## Mean nearest-neighbour distance and surface energy calculated for films that contain potassium

The mean nearest-neighbour distance and surface energy of 20 films that contain potassium, calculated at the MACE-MPA-0 level with MACE, are listed in the table.

\begin{tabular}{lrrrr}
\hline
crystal & crystal structure & film & mean nearest-neighbour distance (Å) & surface energy (J/m²) \\
\hline
KHg2(110) & Imma & 9.0 Å & 3.33 & 0.22 \\
KLaTi2O6(100) & I-42m & 10.9 Å & 2.00 & 0.71 \\
KMnP(100) & P4/nmm & 5.7 Å & 2.60 & 0.61 \\
KCrS2(11-20) & R-3m & 5.4 Å & 2.48 & 0.48 \\
RbKIBr(110) & P4/mmm & 13.8 Å & 3.50 & 0.09 \\
CsKSnCl6(110) & F-43m & 14.9 Å & 2.70 & 0.07 \\
KNi2Sb2P2(100) & Immm & 12.6 Å & 2.43 & 0.56 \\
KCO2(010) & Pbam & 16.6 Å & 1.63 & 1.13 \\
K3BrCl2(11-20) & P-6m2 & 6.7 Å & 3.06 & 0.28 \\
K4ZnP2(11-20) & R-3m & 11.3 Å & 2.77 & 0.29 \\
KNdO2(11-20) & R-3m & 7.2 Å & 2.37 & 0.85 \\
KNiS2(001) & C2/c & 7.6 Å & 2.38 & 0.35 \\
KNaSe(001) & Pnma & 8.8 Å & 2.97 & 0.31 \\
K2Zn6O7(100) & P4\_2/mnm & 10.8 Å & 2.05 & 0.56 \\
KSbS2(001) & C2/c & 11.9 Å & 2.63 & 0.11 \\
KI(001) & rock salt & 10.8 Å & 3.57 & 0.09 \\
K2CdSiSe4(100) & I-4 & 7.5 Å & 2.58 & 0.19 \\
K2SnTe3(001) & Cmce & 4.4 Å & 3.03 & 0.14 \\
KLuF4(11-20) & R-3m & 3.9 Å & 2.19 & 0.30 \\
K2PtC2(11-20) & P-3m1 & 10.2 Å & 2.06 & 0.33 \\
\hline
\end{tabular}

With 1.13 J/m², the surface energy of KCO2(010) is the highest in the set. The lowest surface energy, 0.07 J/m², is calculated for CsKSnCl6(110). A broad inverse correlation between mean nearest-neighbour distance and surface energy is observed, with a larger mean nearest-neighbour distance mostly going together with a lower surface energy. One counterexample is found in KMnP(100), whose mean nearest-neighbour distance is larger than that of KLuF4(11-20) (2.60 Å against 2.19 Å) while its surface energy is higher (0.61 J/m² against 0.30 J/m²).